This table holds the calculated lattice parameter a and basal-plane Drude plasma energy of 12 crystals of space group P4mm that contain iridium. The calculations were done in the unnamed plane-wave code at the PBEsol level.

```
crystal	a (Å)	basal-plane Drude plasma energy (eV)
VIrRuGe	2.841	5.8
TaAlCoIr	2.842	5.3
TaAlNiIr	2.854	5.6
TiAlNiIr	2.884	4.5
IrRuSiGe	2.899	6.1
Al3NiAgIr	2.914	5.1
Al3NiPtIr	2.933	5.4
Al3NiCuIr	2.946	5.0
Al3NiRhIr	2.956	4.9
TiAlCoIr	2.964	3.1
TiCoIr2	3.153	4.6
Ni2Ir2SiGe	3.535	3.3
```

The basal-plane Drude plasma energy and the lattice parameter a tend to move in opposite directions: where the basal-plane Drude plasma energy is higher, the lattice parameter a is usually smaller. This does not hold for IrRuSiGe and TaAlCoIr. The basal-plane Drude plasma energy of IrRuSiGe is higher (6.1 eV against 5.3 eV), but its lattice parameter a of 2.899 Å is larger than the 2.842 Å of TaAlCoIr. Splitting the table helps here: the 8 crystals that contain aluminium have an average lattice parameter a of 2.912 Å, the other crystals one of 3.107 Å.